### Table of band gap, volume per atom and effective hole mass for crystals that contain beryllium

The table listed the band gap, volume per atom and effective hole mass of 8 crystals that contain beryllium, calculated with SCAN in VASP.

| crystal | structure | band gap (eV) | volume per atom (Å³) | hole mass (mₑ) |
|---|---|---|---|---|
| Mg2BeCd2HgTe6 | Pm | 1.4 | 32.0 | 0.26 |
| Mg2BeCd2HgSe6 | Pm | 1.5 | 25.7 | 0.36 |
| ZnBeSn2As4 | I-42m | 0.3 | 23.6 | 0.09 |
| Mg2BeCd2HgS6 | Pm | 2.0 | 22.3 | 0.53 |
| Na2Be2SbAs | P-6m2 | 1.0 | 20.8 | 0.31 |
| BeS2 | Cccm | 1.5 | 20.8 | 0.28 |
| MgBeC4 | Cmmm | 2.4 | 11.2 | 1.50 |
| BeO | P4_2/mnm | 8.1 | 7.1 | 1.20 |

BeO showed the largest band gap in the table (8.1 eV), while the smallest band gap, 0.3 eV, was found for ZnBeSn2As4. The crystals with the larger band gap generally also had the larger effective hole mass.

An exception was Mg2BeCd2HgTe6: its band gap of 1.4 eV was larger than the 1.0 eV of Na2Be2SbAs, yet its effective hole mass, 0.26 mₑ, was smaller than that of Na2Be2SbAs, 0.31 mₑ. In the series Mg2BeCd2HgS6 2.0 eV, Mg2BeCd2HgSe6 1.5 eV, Mg2BeCd2HgTe6 1.4 eV, each replacement by the next element down the same group lowered the band gap. Calculations of this kind did not show whether all of these crystals can be made, and some of them exist only on paper.